The table below lists the density of states near the Fermi level and work function of 14 films with (001) faces. All values were calculated with PBE in CP2K. All structures were first relaxed with PBEsol. Only then were the listed properties calculated, with a different method.

```
crystal,crystal structure,film,DOS within 0.2 eV of the Fermi level (states/eV per atom),work function (eV)
Si3SnC6(001),–,"8 Å, Sn at the surface",0.19,3.90
NbC(001),rock salt,17.8 Å,0.37,3.87
NiSi(001),Pmmn,14.0 Å,0.40,4.64
ZrN(001),rock salt,9.1 Å,0.42,2.14
MnAlGe(001),–,"12 Å, Al at the surface",0.43,4.86
NiGe(001),–,"12 Å, Ge at the surface",0.46,4.43
Ni3Sn2Sb2(001),C2/m,15.4 Å,0.51,4.42
HfSn(001),P2_13,11.2 Å,0.59,3.90
CoWP(001),Pnma,6.7 Å,0.70,4.29
Ta2Nb2Mo2C3(001),C2/m,7.0 Å,0.81,4.69
Ga4Ru3(001),C2/m,14.3 Å,0.81,4.26
BaSi(001),Cmcm,6.1 Å,1.09,2.64
Zr2Ag(001),I4/mmm,11.9 Å,1.29,3.85
Rh(001),fcc,15.2 Å,1.44,5.17
```

The work function does not follow the density of states near the Fermi level in any clear way across the crystals listed. The density of states near the Fermi level ranges from 0.19 states/eV per atom for Si3SnC6(001) to 1.44 states/eV per atom for Rh(001).